Calculations with r2SCAN+D4 in VASP were performed for 8 crystals of space group R-3m that contain silver, and the resulting lattice parameter a and band gap are collected in the table below. The mean atomic mass is determined by the formula alone and does not come from the calculations.

```
crystal  mean atomic mass (u)  a (Å)  band gap (eV)
AgInTe2                119.47   4.23          0.000
Ag                     107.87   2.87          0.000
InAgSe2                 95.16   3.95          0.000
AgBiO2                  87.21   3.64          1.149
MgAg                    66.09   3.03          0.000
InAgO2                  63.67   3.28          0.727
GaAgO2                  52.40   2.98          1.101
AgHF2                   36.72   3.65          1.908
```

Crystals with a larger band gap mostly have a lower mean atomic mass. AgBiO2 and InAgO2 run against this tendency. Although AgBiO2 has the larger band gap (1.149 eV, compared with 0.727 eV for InAgO2), its mean atomic mass of 87.21 u is higher than the 63.67 u of InAgO2.